Substitution energy, distance to the site's neighbours and change in volume per atom of sulfur-doped crystals

We ran PET-MAD-S 1.6 calculations in UPET on 12 sulfur-doped crystals, and what you see in the table are the resulting substitution energy, distance to the site's neighbours and change in volume per atom.

| crystal | crystal structure | defect | substitution energy (eV) | mean distance to neighbours (Å) | change in volume (%) |
|---|---|---|---|---|---|
| MgAgSb | half-Heusler | S-doped, cell of 24 atoms | 0.08 | 2.790 | -1.21 |
| Cu3AsSe4 | I-42m | S-doped, cell of 32 atoms | -0.19 | 2.280 | -1.01 |
| In3P2N | P3m1 | S-doped, cell of 24 atoms | -2.27 | 2.667 | 4.30 |
| Zn2TeSe | P2 | S-doped, cell of 24 atoms | -0.73 | 2.421 | -3.03 |
| GaSb | zinc blende | S-doped, cell of 32 atoms | -0.05 | 2.562 | -1.13 |
| Al3In2As5 | Imm2 | S-doped, cell of 30 atoms | -0.53 | 2.577 | -0.33 |
| Si2Ge3Sn | P3m1 | S-doped, cell of 24 atoms | 0.39 | 2.629 | 0.43 |
| Nb4WCN4 | P3m1 | S-doped, cell of 40 atoms | 0.25 | 2.346 | 1.70 |
| PbSe | rock salt | S-doped, cell of 32 atoms | 0.00 | 3.035 | -0.62 |
| K3BaSe2Cl | P4/mmm | S-doped, cell of 28 atoms | 1.80 | 3.114 | -0.13 |
| Ti4AlInC2 | P-6m2 | S-doped, cell of 32 atoms | -0.08 | 2.286 | 1.81 |
| SrCu4As2 | R-3m | S-doped, cell of 28 atoms | -0.47 | 2.425 | -0.50 |

Among these crystals, S-doped In3P2N has the largest change in volume per atom, 4.30 %, while S-doped Zn2TeSe has the smallest, -3.03 %. If you try to match substitution energy against change in volume per atom, nothing systematic comes out here. For the change in volume per atom, the 3 crystals that contain indium give a mean of 1.93 %, and all the others a mean of -0.61 %.